# Maximum atomic spin moment and volume per atom in a set of crystals that contain palladium

Below are 18 crystals that contain palladium. Their maximum atomic spin moment and volume per atom come from PBE+U calculations carried out in VASP 6.6.1.

| crystal | structure | max. spin moment of an atom (μB) | volume per atom (Å³) |
|---|---|---|---|
| Gd2Pd2Bi | P4/mbm | 6.96 | 23.8 |
| GdPd2Sn3 | Pbcm | 6.95 | 22.6 |
| GdAlPd2 | Pnma | 6.93 | 19.0 |
| GdPdSn | Pnma | 6.93 | 22.9 |
| Eu12Pd6Ge | Im-3 | 6.80 | 31.8 |
| Sr2Eu2Pd7Sn9 | P-4m2 | 6.73 | 24.4 |
| EuPd2C2 | Fddd | 6.71 | 15.2 |
| Eu2Pd7P4 | Pmn2_1 | 6.71 | 17.4 |
| Eu3CuPd8As6 | C2/m | 6.71 | 18.8 |
| EuPdRhGe2 | P4/nmm | 6.71 | 19.4 |
| EuPd2Si | Pnma | 6.71 | 19.1 |
| Eu4PdGe12 | I4/mmm | 6.70 | 21.2 |
| Fe2Pd3PtO8 | P-1 | 4.20 | 11.6 |
| Na3MnPdO4 | Cmcm | 3.79 | 15.1 |
| Li2CrPdO4 | C2/m | 2.93 | 9.8 |
| Ni3PdF8 | R-3 | 1.84 | 11.1 |
| VPdPb3O6 | R-3c | 1.55 | 14.9 |
| LiVPdO4 | Imma | 0.00 | 13.8 |

The volume per atom ranges from 9.8 Å³ for Li2CrPdO4 to 31.8 Å³ for Eu12Pd6Ge. The maximum atomic spin moment and the volume per atom tend to rise together: a larger maximum atomic spin moment usually means a larger volume per atom. GdPd2Sn3 and Eu12Pd6Ge go against this tendency: GdPd2Sn3 has the larger maximum atomic spin moment (6.95 μB against 6.80 μB), yet its volume per atom, 22.6 Å³, is smaller than that of Eu12Pd6Ge, 31.8 Å³.